This table holds the density and formation energy for 8 crystals of four elements. None of it is measured: the numbers were computed with PBEsol, using GPAW.

| crystal | structure | density (g/cm³) | formation energy (eV/atom) |
|---|---|---|---|
| SrCaHf2O6 | P4/mmm | 7.00 | -3.307 |
| CaCuSnO4 | I4mm | 5.83 | -1.596 |
| Y3SiGeF | Pmm2 | 4.69 | -1.223 |
| Hf2Ti2CN | I-4m2 | 9.26 | -0.983 |
| Li2GePbS4 | I-4 | 3.69 | -0.740 |
| TiZnCo6C2 | P4/mmm | 8.02 | -0.184 |
| ZrHfCr2W2 | Imm2 | 12.61 | -0.095 |
| Cs4AgRhC4 | P-3m1 | 4.53 | 0.234 |

In this table, the formation energy and the density show no clear relation to each other. The density ranges from 3.69 g/cm³ for Li2GePbS4 up to 12.61 g/cm³ for ZrHfCr2W2. Averaged over the 3 crystals that contain hafnium, the density is 9.62 g/cm³, compared with 5.35 g/cm³ for the remaining ones.